# Calculated defect formation energy and gap between filled and empty levels for point defects in crystals that contain sulfur

For 15 point defects in crystals that contain sulfur we calculated the defect formation energy and gap between filled and empty levels with PBE+D3(BJ), using VASP, and the results are collected in the table below.

```
crystal,crystal structure,defect,defect formation energy (eV),gap between filled and empty levels (eV)
Sb2SeSI2,Pmn2_1,"Li interstitial, cell of 25 atoms",-0.8,0.000
W2Se3S,P3m1,"H interstitial, cell of 25 atoms",1.0,0.000
WMoTeS3,P3m1,"W-on-Mo antisite (site 2 of 2), cell of 48 atoms",0.2,0.000
Mo4TeSe3S4,P3m1,"Se-on-S antisite (site 4 of 4), cell of 36 atoms",0.4,0.000
WMoSe2S2,P3m1,"Mo vacancy (next to 3 S and 3 Se), cell of 35 atoms",5.8,0.000
In4TeSe2S,P3m1,"Se-on-Te antisite (site 2 of 2), cell of 48 atoms",-0.6,0.174
WMo3SeS7,P3m1,"S-on-W antisite, cell of 48 atoms",5.6,0.200
Ga4Se3S,P3m1,"S-on-Se antisite (site 2 of 3), +2% biaxial strain in the (0001) plane, cell of 32 atoms",-0.2,0.484
W4Se3S5,P3m1,"S vacancy (site 1 of 5), cell of 35 atoms",3.5,0.510
ZrTiS4,P-3m1,"S interstitial, +1% biaxial strain in the (0001) plane, cell of 25 atoms",0.9,0.523
HfSn2Se2S4,P3m1,"Se-on-Sn antisite (next to 3 S and 3 Se), cell of 36 atoms",1.7,0.643
Sn3SeS5,P3m1,"Se-on-Sn antisite (site 2 of 3), cell of 36 atoms",2.2,0.790
GaS,R-3m,"S vacancy, cell of 27 atoms",3.1,0.879
SnSeS,P3m1,"S-on-Sn antisite, cell of 27 atoms",2.3,0.890
Ga2SeS,P3m1,"Se-on-S antisite (site 2 of 4), cell of 48 atoms",0.3,1.006
```

Averaged over the 4 crystals that contain molybdenum, the gap between filled and empty levels is 0.050 eV, whereas the remaining crystals average 0.536 eV. No consistent trend links the gap between filled and empty levels to the defect formation energy in these data. Defect energies are given for neutral defects, with the pure elements as the source and sink of atoms.